For 10 crystals that contain hafnium, the minimum direct gaps were calculated with LAK using VASP, and the results are collected in the table below. All structures were first relaxed with r2SCAN and then used unchanged in the calculations. The mean atomic mass column is taken from the formula rather than from the calculations.

| crystal | minimum direct gap (eV) | mean atomic mass (u) |
|---|---|---|
| Ba3Zr2HfO9 (P4/mmm) | 4.2 | 61.13 |
| HfTiO4 (Pc) | 4.0 | 48.39 |
| ZrHf2SiO8 (C222) | 4.7 | 50.36 |
| HfSi3Ge2N8 (Cc) | 3.9 | 37.15 |
| MgHf2O5 (Cmcm) | 5.5 | 57.66 |
| Zr3HfO8 (Amm2) | 4.9 | 48.35 |
| HfSn3O8 (Pmmm) | 2.6 | 55.22 |
| BaSrHf2O6 (Fm-3m) | 4.5 | 67.79 |
| Hf3TiO8 (Cmmm) | 2.2 | 59.28 |
| ZrHfN2O (I4mm) | 2.7 | 62.75 |

MgHf2O5 tops the table for minimum direct gap with 5.5 eV, while Hf3TiO8 comes last with 2.2 eV. Sorting by mean atomic mass does not bring the minimum direct gap into any recognisable order.

These results say nothing about whether every crystal listed can actually be made. Some are known only as calculated structures.